Below are 18 films that contain barium. For each, the table gives density of states near the Fermi level and work function as calculated with PBEsol in SIESTA 5.4.2.

| crystal | crystal structure | film | DOS within 0.2 eV of the Fermi level (states/eV per atom) | work function (eV) |
|---|---|---|---|---|
| BaMn2SbP(101) | – | 7 Å, Sb at the surface | 0.77 | 4.2 |
| BaNi2As2(001) | C2/m | 11.7 Å | 0.68 | 4.2 |
| BaMn2AsP(101) | – | 7 Å, As at the surface | 0.77 | 3.9 |
| BaMn2P2(101) | – | 7 Å, P at the surface | 0.79 | 3.8 |
| Ba2LiOsO6(110) | Fm-3m | 5.7 Å | 0.55 | 3.7 |
| BaNiS2(100) | P4/nmm | 6.5 Å | 0.73 | 3.6 |
| BaIn2SiGe(100) | I4mm | 9.2 Å | 0.48 | 3.4 |
| BaMoS3(10-10) | P6_3/mmc | 11.5 Å | 0.46 | 3.4 |
| BaFe2S2O(100) | Pmmn | 7.7 Å | 0.45 | 3.3 |
| BaCu4As2(10-10) | R-3m | 6.0 Å | 0.35 | 3.2 |
| BaZn2Sn2(100) | P4/nmm | 4.7 Å | 0.31 | 3.1 |
| BaSi2(11-20) | CdI2 type | 6.1 Å | 0.53 | 3.0 |
| BaMgAlGe2(100) | – | 9 Å, Al at the surface | 0.43 | 3.0 |
| BaSrRuO4(100) | I4mm | 9.7 Å | 0.67 | 2.7 |
| BaSn(100) | Cmcm | 10.7 Å | 0.91 | 1.5 |
| BaCaSi2(001) | – | 8 Å, Ba at the surface | 0.50 | 1.5 |
| Ba2Ca3(110) | – | 10 Å, Ba at the surface | 1.38 | 0.7 |
| Ba2MoO4(001) | I4/mmm | 6.7 Å | 0.47 | 0.6 |

The mean work function is 4.0 eV over the 3 crystals that contain phosphorus. Over the others it is 2.7 eV. There is no clear link between work function and density of states near the Fermi level here.